Calculated effective hole mass and mean nearest-neighbour distance for crystals that contain magnesium

We calculated the effective hole mass and mean nearest-neighbour distance of 8 crystals that contain magnesium with MS1, using VASP. The results are listed below. Mean atomic masses need no calculation of the kind above. They are read off the chemical formula.

| crystal | structure | hole mass (mₑ) | mean atomic mass (u) | mean nearest-neighbour distance (Å) |
|---|---|---|---|---|
| MgGa2Te4 | I-4 | 0.339 | 96.31 | 2.6692 |
| MgGa2Se4 | I-4 | 0.912 | 68.52 | 2.4502 |
| MgGeN2 | I-42d | 0.591 | 31.24 | 1.9200 |
| MgGa2TeSe3 | P1 | 0.440 | 75.47 | 2.4856 |
| MgCdS2 | P3m1 | 0.582 | 50.21 | 2.4838 |
| MgZn3Se4 | P3m1 | 0.359 | 67.04 | 2.4736 |
| MgGa2Te2Se2 | C2 | 0.353 | 82.41 | 2.5215 |
| MgGa2Te3Se | P1 | 0.401 | 89.36 | 2.5511 |

The effective hole mass ranges from 0.339 mₑ for MgGa2Te4 to 0.912 mₑ for MgGa2Se4. Compared pair by pair, the crystal whose mean nearest-neighbour distance is larger usually has the smaller effective hole mass. MgGa2TeSe3 and MgZn3Se4 run counter to this tendency. The mean nearest-neighbour distance of MgGa2TeSe3 (2.4856 Å) exceeds that of MgZn3Se4 (2.4736 Å), whereas the effective hole mass of MgGa2TeSe3 (0.440 mₑ) is larger than that of MgZn3Se4 (0.359 mₑ). MgGa2Se4 and MgZn3Se4 share almost the same mean nearest-neighbour distance (2.4502 Å and 2.4736 Å). The effective hole mass still differs clearly, 0.912 mₑ for MgGa2Se4 against 0.359 mₑ for MgZn3Se4.